### Crystals of space group Fm-3m: Poisson's ratio, Young's modulus and minimum optical phonon frequency

The table below gives calculated values of the Poisson's ratio, Young's modulus and minimum optical phonon frequency for 7 crystals of space group Fm-3m. All calculations used PBEsol as implemented in VASP.

```
crystal    Poisson's ratio  Young's modulus (GPa)  min. optical phonon at Γ (cm⁻¹)
CsLiTa2O6            0.248                 303.51                           −210.2
KLaTi2O6             0.255                 284.19                           −162.1
Cs2NaScF6            0.274                  53.80                             74.4
K2NiF6               0.280                  31.08                             73.0
Zn2Ni6C              0.321                 225.29                            126.5
Li3Hg                0.335                  28.03                            171.6
NaLaTa2O6            0.344                 197.25                           −122.4
```

At 171.6 cm⁻¹, the minimum optical phonon frequency of Li3Hg is the highest in the table. That of CsLiTa2O6, −210.2 cm⁻¹, is the lowest. With few exceptions, the minimum optical phonon frequency is lower where the Young's modulus is higher. One departure from this trend involves Zn2Ni6C and K2NiF6: although the Young's modulus of Zn2Ni6C is higher (225.29 GPa versus 31.08 GPa), its minimum optical phonon frequency, 126.5 cm⁻¹, is higher than that of K2NiF6, 73.0 cm⁻¹. The 3 crystals that contain oxygen have a mean minimum optical phonon frequency of −164.9 cm⁻¹, compared with 111.4 cm⁻¹ for the rest.

In the phonon frequencies listed in the table, negative values denote imaginary frequencies, which indicate that the structure is not stable in this form.